# The net spin moment per atom and density of states near the Fermi level of crystals of the Cu3Au type from calculation

Calculated values of net spin moment per atom and density of states near the Fermi level for 10 crystals of the Cu3Au type are collected in the table. All calculations used PBEsol and were run in GPAW. Structural relaxation preceded these calculations and used PBE.

| crystal | net moment per atom (μB) | DOS within 0.2 eV of the Fermi level (states/eV per atom) |
|---|---|---|
| FeCo3 | 1.86 | 1.1 |
| FePt3 | 1.09 | 1.1 |
| Co3Cu | 1.30 | 1.1 |
| Co3Pd | 1.40 | 1.2 |
| Co3Ag | 1.32 | 1.2 |
| Co3Rh | 1.46 | 1.3 |
| Co3Ru | 0.86 | 1.6 |
| AlCo3 | 0.96 | 1.6 |
| FeAg3 | 0.75 | 1.6 |
| Ni3Pt | 0.62 | 1.6 |

The smallest net spin moment per atom, 0.62 μB, belongs to Ni3Pt, and the largest, 1.86 μB, to FeCo3. Ordered by density of states near the Fermi level, the crystals fall roughly into the reverse order of net spin moment per atom. Compared with FePt3, Co3Rh has a higher density of states near the Fermi level (1.3 states/eV per atom against 1.1 states/eV per atom) but a larger net spin moment per atom (1.46 μB against 1.09 μB), contrary to the trend. Averaged over the 7 crystals that contain cobalt, the net spin moment per atom is 1.31 μB, against 0.82 μB for the rest.